Calculations with PBEsol in PySCF 2.15.1 provided the net spin moments per atom of 15 crystals that contain manganese, which are listed in the table below. The mean atomic mass requires no calculation, since it is determined by the formula alone.

| crystal | structure | net moment per atom (μB) | mean atomic mass (u) |
|---|---|---|---|
| MnZnTe2 | Cm | 0.0 | 93.88 |
| MnFe3 | P4/mmm | 1.8 | 55.62 |
| MnCoSb | half-Heusler | 1.1 | 78.54 |
| MnAu | CsCl type | 2.1 | 125.95 |
| Li2MnF6 | P-31m | 0.3 | 20.31 |
| Mn3Ge | P6_3/mmc | 1.2 | 59.36 |
| MnHgTe2 | Cm | 0.0 | 127.68 |
| Li2MnF6 | P-31c | 0.3 | 20.31 |
| Mn3Pt | P-4m2 | 0.0 | 89.97 |
| MnSb | NiAs type | 1.5 | 88.35 |
| Mn2SbAs | P-6m2 | 1.4 | 76.64 |
| Mn3Sn | P6_3/mmc | 1.3 | 70.88 |
| MnAs | NiAs type | 1.3 | 64.93 |
| Li2MnF6 | P4_2/mnm | 0.3 | 20.31 |
| MnW | Cmmm | 0.7 | 119.39 |

The 3 crystals that contain fluorine have a mean net spin moment per atom of 0.3 μB, while the others average 1.0 μB. Knowing the net spin moment per atom of a crystal in this table gives no clear indication of its mean atomic mass.